Here you will find calculated values of the band gaps for 16 crystals of space group P3m1. The calculations were done with WC in PySCF. The geometries were not relaxed with the method used for the values here, but with PBEsol. The mean atomic mass depends only on the formula and is listed for reference, not as a calculated result.

| crystal | mean atomic mass (u) | band gap (eV) |
|---|---|---|
| In2B2PN3 | 40.53 | 0.00 |
| Pb2TeSe | 155.24 | 0.80 |
| GaAlAs2 | 61.64 | 0.72 |
| Al2B2PN3 | 18.57 | 0.79 |
| CaGaGeH | 45.86 | 0.29 |
| SrGaGeH | 57.75 | 0.36 |
| Hf2Si3C5 | 50.13 | 1.18 |
| CoNiCu | 60.39 | 0.00 |
| Zn2CdSe3 | 80.01 | 0.67 |
| Ga2B2PN3 | 29.26 | 0.79 |
| GaInN2 | 53.14 | 0.17 |
| SiGe15 | 69.85 | 0.00 |
| ScInN2 | 46.95 | 1.18 |
| Pb3TeSeS | 143.37 | 0.18 |
| Hg2TeSe | 151.94 | 0.00 |
| Zn2CdTe3 | 104.33 | 0.84 |

Knowing the band gap of a crystal in this set does not tell you much about its mean atomic mass. Although Pb2TeSe and Ga2B2PN3 are almost equal in band gap (0.80 eV against 0.79 eV), the mean atomic mass of Pb2TeSe is 155.24 u and that of Ga2B2PN3 is 29.26 u.